Listed are 11 crystals that contain zirconium with their effective electron mass and band gap, as calculated with r2SCAN in VASP. The calculations use structures relaxed earlier with PBE. The column for mean atomic mass reflects the formula alone, not the calculations.

```
crystal            structure  mean atomic mass (u)  electron mass (mₑ)  band gap (eV)
ZrO2                P4_2/nmc                 41.07               0.845           4.56
ZrHfO4                  P2_1                 55.62               1.553           4.21
Sr2ZrHfO6               Amm2                 54.09               0.603           4.09
CaZrO3      cubic perovskite                 35.86               0.534           3.84
Ba2ZrHfO6             P4/mmm                 64.04               0.523           3.81
BaSrZr2O6                R3m                 50.34               0.538           3.78
Mg4ZrSiO8               C2/m                 24.61               0.500           3.70
Ba2SrZr3O9              Pmm2                 52.00               0.534           3.68
BaZrO3      cubic perovskite                 55.31               0.510           3.62
ZrHfPb2O6               P4mm                 78.01               0.335           2.65
Zr2TiSiO8              P-4m2                 32.20               0.464           2.60
```

In most cases the effective electron mass is larger where the band gap is larger. Although the band gap of CaZrO3 is larger than that of BaSrZr2O6 (3.84 eV against 3.78 eV), its effective electron mass is smaller (0.534 mₑ against 0.538 mₑ).